# Calculated density of states near the Fermi level and Fermi velocity of crystals of three elements

For 10 crystals of three elements, the table reports density of states near the Fermi level and Fermi velocity as obtained from calculations with vdW-DF-cx. These calculations were carried out in VASP 6.6.1. All calculations start from structures that had been relaxed with PBEsol. The column of mean atomic masses is derived from the formulas, not from the calculations.

```
crystal  structure  mean atomic mass (u)  DOS within 0.2 eV of the Fermi level (states/eV per atom)  mean Fermi velocity (×10⁵ m/s)
GeBiTe2       R-3m                134.20                                                      0.486                           9.752
HfNbMo2       P2/m                115.82                                                      1.054                           4.368
ScNbMo2       P2/m                 82.44                                                      0.998                           4.033
MgNbMo2       P2/m                 77.28                                                      0.735                           4.029
TaNbN2       P-3m1                 75.47                                                      0.272                           4.375
HfVN2        P-6m2                 64.36                                                      0.437                           3.295
FeCo2Ni     P4/mmm                 58.10                                                      1.155                           2.802
MnFeCo        P3m1                 56.57                                                      1.401                           2.871
MnFeNi        P3m1                 56.49                                                      1.321                           2.732
Si2GeC         R3m                 35.20                                                      0.239                           8.233
```

In most cases, a higher Fermi velocity goes with a lower density of states near the Fermi level. The trend does not hold for HfNbMo2 relative to HfVN2. The Fermi velocity is higher for HfNbMo2 (4.368 ×10⁵ m/s) than for HfVN2 (3.295 ×10⁵ m/s). The density of states near the Fermi level of HfNbMo2 (1.054 states/eV per atom) is nonetheless higher than that of HfVN2 (0.437 states/eV per atom). The mean Fermi velocity is 2.802 ×10⁵ m/s over the 3 crystals that contain iron. Over all other crystals it is 5.441 ×10⁵ m/s.